In this round I calculated elastic constant C13, density and bulk modulus for 7 crystals that contain nitrogen using UPET with PET-OMat-S+D3(BJ), and I list the values here. The mean atomic mass in the table is not a calculated result. It follows directly from the formula of each crystal.

| crystal | C13 (GPa) | density (g/cm³) | mean atomic mass (u) | bulk modulus (GPa) |
|---|---|---|---|---|
| Zr2BrN2Cl (R3m) | 15 | 5.056 | 54.3 | 50.8 |
| Ti2BrN2Cl (R3m) | 16 | 4.326 | 39.9 | 52.8 |
| CdSiN2 (R3m) | 89 | 5.746 | 42.1 | 145.2 |
| YScN2 (P4/mmm) | 80 | 5.209 | 40.5 | 174.6 |
| ZnSiN2 (R3m) | 88 | 4.808 | 30.4 | 174.8 |
| Y2Sc3In2N7 (R3m) | 93 | 6.062 | 45.7 | 180.0 |
| Si3Ge3N8 (P-6) | 95 | 4.306 | 29.6 | 202.2 |

Broadly, a crystal with a higher elastic constant C13 also has a higher bulk modulus in these results. The trend fails for CdSiN2 and YScN2. CdSiN2 leads in elastic constant C13, 89 GPa to 80 GPa, and yet its bulk modulus of 145.2 GPa is lower than the 174.6 GPa of YScN2.